For 11 crystals of space group P6_3/mmc that contain phosphorus we calculated the volume per atom and maximum zone-centre phonon frequency without LO shift with PBEsol, using VASP, and the results are collected in the table below.

```
crystal  volume per atom (Å³)  max. phonon at Γ, no LO shift (cm⁻¹)
Ba3BPO3                  21.6                                  1185
Pb3BPO3                  17.8                                  1181
HgP2                     21.6                                   532
Li3P                     14.3                                   492
SrLiP                    21.6                                   418
HfP                      17.5                                   393
CaIn2P2                  24.2                                   294
BaIn2P2                  27.2                                   263
Na3P                     23.0                                   237
BaAuP                    24.8                                   214
K3P                      34.3                                   171
```

There is a general tendency for the volume per atom to be smaller where the maximum zone-centre phonon frequency without LO shift is higher. A counterexample is Ba3BPO3, whose maximum zone-centre phonon frequency without LO shift (1185 cm⁻¹) is higher than that of Li3P (492 cm⁻¹) but whose volume per atom (21.6 Å³) is larger than the value for Li3P (14.3 Å³). K3P stands out with the largest volume per atom, 34.3 Å³, whereas the smallest value, 14.3 Å³, is found for Li3P.